**The minimum direct gaps of crystals of space group R-3m that contain nitrogen**

For 8 crystals of space group R-3m that contain nitrogen, the minimum direct gaps were calculated with SCAN using VASP 6.6.1, and the results are collected in the table below. The calculations were performed on crystal structures that had first been relaxed with PBE. Unlike the other columns, the mean atomic mass is not calculated but is determined by the formula alone.

| crystal | mean atomic mass (u) | minimum direct gap (eV) |
|---|---|---|
| Sc3AlN4 | 27.23 | 1.9 |
| Sc4GaN5 | 31.96 | 1.8 |
| MgGeN2 | 31.24 | 3.1 |
| Y4GaN5 | 49.54 | 1.6 |
| ScGaN2 | 35.67 | 3.2 |
| MgSiN2 | 20.10 | 5.6 |
| ZrGeN2 | 47.97 | 1.3 |
| GaIn4N5 | 59.90 | 0.3 |

The largest minimum direct gap in the table belongs to MgSiN2, at 5.6 eV, while the smallest is that of GaIn4N5, at 0.3 eV. As a general tendency, rather than a rule, the crystals with a higher mean atomic mass are those with a smaller minimum direct gap. Compared with Sc3AlN4, ScGaN2 has the higher mean atomic mass (35.67 u against 27.23 u) and nevertheless the larger minimum direct gap (3.2 eV against 1.9 eV), contrary to the tendency.